This table covers 14 films with (110) faces. For each, it gives the surface energy and minimum direct gap, calculated with r2SCAN in the unnamed plane-wave code.

```
crystal,crystal structure,film,surface energy (J/m²),minimum direct gap (eV)
CdSe(110),zinc blende,8.8 Å,0.356,1.8
NaH(110),rock salt,8.5 Å,0.530,4.2
HC2N3(110),Cmc2_1,11.6 Å,0.319,3.7
SiS2(110),I-42d,9.7 Å,0.667,2.8
HfNiGe(110),half-Heusler,12.3 Å,2.386,0.4
Li4HN(110),I4_1/a,6.8 Å,0.854,2.2
SiO2(110),C222_1,13.2 Å,1.973,2.4
HfO2(110),P4_2/mnm,13.8 Å,1.163,4.4
TiO2(110),P4_2/mnm,6.5 Å,0.510,2.8
CuCl(110),zinc blende,11.2 Å,-0.033,1.9
ThCl4(110),I4_1/amd,17.9 Å,0.294,4.1
CuP2(110),P2_1/c,3.5 Å,0.844,0.6
SnSeS(110),Imma,13.5 Å,0.332,0.8
BiAsSe(110),Pnma,5.2 Å,0.272,1.3
```

The minimum direct gap is largest for HfO2(110), at 4.4 eV, and smallest for HfNiGe(110), at 0.4 eV. Here, knowing the surface energy says little about the minimum direct gap. The 3 crystals that contain selenium have a mean minimum direct gap of 1.3 eV. The others have a mean of 2.7 eV.